### Screening of sheets that contain tellurium: mean nearest-neighbour distance and layer spacing

The table below lists the mean nearest-neighbour distance and layer spacing of 16 sheets that contain tellurium, calculated with PBE+D3(BJ) in the unnamed plane-wave code.

```
crystal          form  mean nearest-neighbour distance (Å)  layer spacing (Å)
Mo3TeSeS4    2 layers                                 2.45             6.3519
Nb2TeS3      4 layers                                 2.51             6.3935
In4TeSeS2    2 layers                                 2.60             8.4226
WTeSe        4 layers                                 2.60             6.6263
ZrTiTeSe3    2 layers                                 2.62             6.2106
HfTeS        5 layers                                 2.65             6.2452
TaRhTe4      2 layers                                 2.69             6.4759
TiTe2        5 layers                                 2.75             6.4044
GaSb3Te2Se4  2 layers                                 2.75             9.6570
Sb4Te3S3     3 layers                                 2.77             9.7020
TaGaTe4      2 layers                                 2.78             6.5730
ScSbTeSe2    2 layers                                 2.80             9.6233
Sb8Te6Se5S   2 layers                                 2.85             9.7302
Bi2Sb2Te5Se  2 layers                                 2.99            10.0369
Bi3SbTe6     2 layers                                 3.06            10.1439
LaTbTe6      2 layers                                 3.14            12.7982
```

The largest layer spacing in the table belongs to LaTbTe6, with 12.7982 Å. At the other end of the range lies ZrTiTeSe3, with 6.2106 Å. For most pairs of crystals in the table, the one with the larger layer spacing also has the larger mean nearest-neighbour distance. An exception is In4TeSeS2. Its layer spacing (8.4226 Å) is larger than that of TiTe2 (6.4044 Å), yet its mean nearest-neighbour distance, 2.60 Å, is smaller than the 2.75 Å of TiTe2. The 6 crystals that contain antimony have a mean layer spacing of 9.8155 Å, compared with 7.2502 Å for the remaining ones.